# Net spin moment per atom, density and mean nearest-neighbour distance in crystals that contain vanadium

Calculations with r2SCAN in the unnamed code provide the net spin moment per atom, density and mean nearest-neighbour distance of the 10 crystals that contain vanadium compiled below.

```
crystal  structure  net moment per atom (μB)  density (g/cm³)  mean nearest-neighbour distance (Å)
VAu4          C2/m                     0.000           16.376                               2.8310
HfVO4         Cmmm                     0.167            7.267                               1.9519
VZn3          Fmmm                     0.606            7.256                               2.6383
VO2           Pnma                     0.333            4.353                               1.8449
NbV3O8          Cm                     0.333            4.300                               1.8452
HfVF6        Fm-3m                     0.375            4.255                               2.0080
VAlAsN        P3m1                     0.524            4.238                               2.0456
Ca2VO4      I4/mmm                     0.141            3.913                               2.0043
VSiC2        P-4m2                     0.249            3.851                               1.9162
V3GeS8        Immm                     0.255            3.595                               2.3270
```

Among the entries, the highest density belongs to VAu4, at 16.376 g/cm³, and the lowest to V3GeS8, at 3.595 g/cm³. The table reveals no consistent connection between mean nearest-neighbour distance and density.